Crystals of space group Cmc2_1: calculated band gap and formation energy

Listed below are 18 crystals of space group Cmc2_1 together with their band gap and formation energy. These values were obtained from calculations with PBE+D3(BJ) performed in VASP 6.6.1.

<table>
<tr><th>crystal</th><th>band gap (eV)</th><th>formation energy (eV/atom)</th></tr>
<tr><td>WTeC</td><td>0.00</td><td>0.5967</td></tr>
<tr><td>MoTeC</td><td>0.00</td><td>0.4929</td></tr>
<tr><td>SeS3</td><td>0.00</td><td>0.1493</td></tr>
<tr><td>AsP</td><td>0.00</td><td>0.0703</td></tr>
<tr><td>In3BN4</td><td>0.26</td><td>−0.0040</td></tr>
<tr><td>SiP</td><td>1.02</td><td>−0.1445</td></tr>
<tr><td>In2Te5</td><td>0.59</td><td>−0.1836</td></tr>
<tr><td>HfSiTe4</td><td>0.22</td><td>−0.4324</td></tr>
<tr><td>HfGeTe4</td><td>0.17</td><td>−0.4619</td></tr>
<tr><td>ZrPbTe4</td><td>0.00</td><td>−0.4816</td></tr>
<tr><td>CrI2</td><td>0.00</td><td>−0.5978</td></tr>
<tr><td>ZrTiTe4</td><td>0.00</td><td>−0.6226</td></tr>
<tr><td>H2O</td><td>5.59</td><td>−1.0888</td></tr>
<tr><td>SnO</td><td>1.17</td><td>−1.2444</td></tr>
<tr><td>Al3BN4</td><td>3.73</td><td>−1.2645</td></tr>
<tr><td>ScHS2</td><td>1.10</td><td>−1.3275</td></tr>
<tr><td>MgSn2O3</td><td>1.10</td><td>−1.6748</td></tr>
<tr><td>AlHO2</td><td>5.47</td><td>−2.3702</td></tr>
</table>

Among these crystals, AlHO2 had the lowest formation energy (−2.3702 eV/atom) and WTeC the highest (0.5967 eV/atom). Crystals with a higher formation energy generally had a smaller band gap. This did not hold for In3BN4 and CrI2. The formation energy of In3BN4, −0.0040 eV/atom, exceeded that of CrI2, −0.5978 eV/atom, but the band gap of In3BN4 was larger, at 0.26 eV against 0.00 eV.